Below are the maximum shift of a host atom, outward shift of the neighbours and defect formation energy of 7 cobalt vacancies. None of these values is measured: each was calculated with PET-OMat-S, using UPET.

| crystal | crystal structure | defect | max. shift of a host atom (Å) | mean outward shift of neighbours (Å) | defect formation energy (eV) |
|---|---|---|---|---|---|
| Co | fcc | Co vacancy, cell of 26 atoms | 0.006 | 0.0 | 1.765 |
| TaCo4Ir | F-43m | Co vacancy, cell of 23 atoms | 0.099 | -0.1 | 1.192 |
| Al2CoIr | P4/mmm | Co vacancy, cell of 31 atoms | 0.051 | -0.1 | 1.169 |
| Al2CoCu | P4/mmm | Co vacancy, cell of 31 atoms | 0.060 | -0.1 | 1.022 |
| Mn2Co21B6 | Fm-3m | Co vacancy (12-fold site), cell of 28 atoms | 0.011 | 0.0 | 0.996 |
| AlCoAg | I4mm | Co vacancy, cell of 26 atoms | 0.145 | -0.1 | 0.372 |
| CoSn2 | I4/mcm | Co vacancy, cell of 23 atoms | 0.044 | 0.0 | 0.289 |

The Co vacancy in AlCoAg has the largest maximum shift of a host atom in the table, at 0.145 Å, whereas the smallest maximum shift of a host atom belongs to the Co vacancy in Co, at 0.006 Å. If the crystals are compared in pairs, the one with the larger outward shift of the neighbours usually has the smaller maximum shift of a host atom. For the 3 crystals that contain aluminium, the mean maximum shift of a host atom comes to 0.085 Å. For all other crystals it is 0.040 Å.

All defects are neutral, and their energies refer to atoms exchanged with the pure elements.